### Formation energy and effective hole mass of crystals that contain tin

Calculations with r2SCAN in the unnamed plane-wave code give the formation energy and effective hole mass of the 10 crystals that contain tin shown in the table. Note on the columns: the mean atomic mass is obtained from the formula, not from the calculations.

| crystal | formation energy (eV/atom) | hole mass (mₑ) | mean atomic mass (u) |
|---|---|---|---|
| Ti2GeSnO8 (Immm) | −2.565 | 1.63 | 34.59 |
| Ba2SnO4 (Pnma) | −2.460 | 1.41 | 65.34 |
| Si2SnO6 (C222) | −2.459 | 1.96 | 30.10 |
| SnSiO4 (P2) | −2.233 | 5.25 | 35.13 |
| Sn3O4 (P4_2/mbc) | −1.566 | 1.13 | 60.02 |
| Mg2GeSnS6 (R3) | −0.849 | 0.77 | 43.23 |
| Mg2GeSnAs4 (I-4) | −0.388 | 0.21 | 67.45 |
| BeSn2Pb3Te6 (C2/m) | −0.282 | 0.23 | 136.14 |
| Si2SnC3 (Cmc2_1) | 0.020 | 0.60 | 35.15 |
| SiGe4Sn3C8 (Fmm2) | 0.433 | 0.36 | 48.18 |

The largest effective hole mass in the table belongs to SnSiO4, with 5.25 mₑ. The smallest belongs to Mg2GeSnAs4, with 0.21 mₑ. As a rule, though not without exception, a crystal with a higher formation energy has a smaller effective hole mass. An exception: SnSiO4 has a higher formation energy than Ti2GeSnO8 (−2.233 eV/atom and −2.565 eV/atom), but the effective hole mass of SnSiO4, 5.25 mₑ, is larger than that of Ti2GeSnO8, 1.63 mₑ. Likewise, Si2SnC3 has a higher formation energy than Mg2GeSnAs4, 0.020 eV/atom against −0.388 eV/atom, while the effective hole mass of Si2SnC3 is larger than that of Mg2GeSnAs4, 0.60 mₑ against 0.21 mₑ. Split the table into the 5 crystals that contain oxygen and the rest. The mean effective hole mass is 2.28 mₑ for the first group and 0.43 mₑ for the second.